Properties of crystals of four elements: longitudinal speed of sound and mean nearest-neighbour distance

Listed here are 6 crystals of four elements with their longitudinal speed of sound and mean nearest-neighbour distance. The values were calculated with r2SCAN, using GPAW. Unlike the other columns, the mean atomic mass comes from the formula rather than from the calculations.

```
crystal     structure  mean atomic mass (u)  longitudinal speed of sound (km/s)  mean nearest-neighbour distance (Å)
GaAgHg2Te4        I-4                 136.1                                 3.0                                 2.71
ZnCd3Te3S        Amm2                 102.2                                 3.5                                 2.64
ZnCdHgS3         P3m1                  79.1                                 4.0                                 2.44
AlGaInP3         P3m1                  50.7                                 6.1                                 2.39
ZnAlPSe           R3m                  50.6                                 5.8                                 2.37
AlGaAg2S4         I-4                  55.1                                 4.8                                 2.34
```

At one end of the range stands GaAgHg2Te4, with a mean nearest-neighbour distance of 2.71 Å. At the other stands AlGaAg2S4, with 2.34 Å. On the whole, the mean nearest-neighbour distance is larger where the mean atomic mass is higher. Compared with AlGaInP3, AlGaAg2S4 has the higher mean atomic mass (55.1 u against 50.7 u) and yet the smaller mean nearest-neighbour distance (2.34 Å against 2.39 Å).